Point defects in crystals that contain tungsten: defect formation energy, maximum shift of a host atom and density of states near the Fermi level

For 11 point defects in crystals that contain tungsten, defect formation energy, maximum shift of a host atom and density of states near the Fermi level were calculated with VASP 6.6.1 at the PBEsol level, and the results are collected below.

| crystal | crystal structure | defect | defect formation energy (eV) | max. shift of a host atom (Å) | DOS within 0.4 eV of the Fermi level (states/eV per atom) |
|---|---|---|---|---|---|
| NbCo4W | F-43m | W-on-Nb antisite, cell of 24 atoms | 0.4 | 0.08 | 1.6 |
| TaNbW2 | Pmmm | Ta vacancy, cell of 31 atoms | 3.9 | 0.10 | 0.7 |
| W | bcc | W interstitial, cell of 33 atoms | 12.9 | 0.54 | 0.6 |
| ZrWN2 | P-6m2 | Zr interstitial, cell of 33 atoms | 4.7 | 0.33 | 0.4 |
| Ta2W2MoN5 | P3m1 | N vacancy (site 4 of 5), cell of 39 atoms | 2.0 | 0.12 | 0.4 |
| TaWMo2N4 | P3m1 | Mo-on-W antisite, cell of 32 atoms | −0.5 | 0.01 | 0.3 |
| IrWO4 | Cmmm | H interstitial, cell of 25 atoms | 0.7 | 0.33 | 0.3 |
| WB2 | P6_3/mmc | W vacancy, cell of 47 atoms | 1.3 | 0.10 | 0.3 |
| W4MoC5 | Cm | C vacancy (site 4 of 5), cell of 29 atoms | 2.8 | 0.04 | 0.3 |
| WMoAsP3 | Cm | As-on-Mo antisite, cell of 36 atoms | 3.7 | 0.24 | 0.2 |
| WMoSi4 | Cmme | W-on-Mo antisite, cell of 36 atoms | 0.5 | 0.00 | 0.1 |

Crystals with a higher defect formation energy mostly have a larger maximum shift of a host atom as well, though not in every case. For the Ta vacancy in TaNbW2 and the H interstitial in IrWO4, things go the other way: the Ta vacancy in TaNbW2 leads in defect formation energy with 3.9 eV against 0.7 eV, but its maximum shift of a host atom is smaller, at 0.10 Å compared with 0.33 Å. One more exception appears for the C vacancy in W4MoC5 and the W vacancy in WB2. Even though the C vacancy in W4MoC5 has the higher defect formation energy, 2.8 eV versus 1.3 eV for the W vacancy in WB2, the maximum shift of a host atom of the C vacancy in W4MoC5 is smaller, with 0.04 Å versus 0.10 Å. For maximum shift of a host atom, the range runs from 0.00 Å for the W-on-Mo antisite in WMoSi4 up to 0.54 Å for the W interstitial in W.

Here the defects carry no charge, and the energies assume exchange of atoms with the pure elements.